For 9 crystals of space group Im-3m, the volume per atom and density were calculated with PBE, using VASP. The values are given in the table below. Unlike the other columns, the mean atomic mass was not calculated but derived from the formula.

| crystal | volume per atom (Å³) | density (g/cm³) | mean atomic mass (u) |
|---|---|---|---|
| Al6N | 19.35 | 2.2 | 25 |
| Al4Cl | 24.18 | 2.0 | 29 |
| Si4S | 18.65 | 2.6 | 29 |
| MnSi4 | 14.89 | 3.7 | 33 |
| Mo3Si | 17.07 | 7.7 | 79 |
| Sn4S | 29.35 | 5.7 | 101 |
| GaSb3 | 27.36 | 6.6 | 109 |
| Cd4Te | 34.13 | 5.6 | 115 |
| Os4C | 14.13 | 18.2 | 155 |

The largest volume per atom in the table is found for Cd4Te (34.13 Å³), the smallest for Os4C (14.13 Å³). The values of the volume per atom and of the density show no evident relation to each other in this table. Density equals mean atomic mass over volume per atom. If the mass is given in u and the volume in Å³, a factor of 1.6605 converts the result to g/cm³.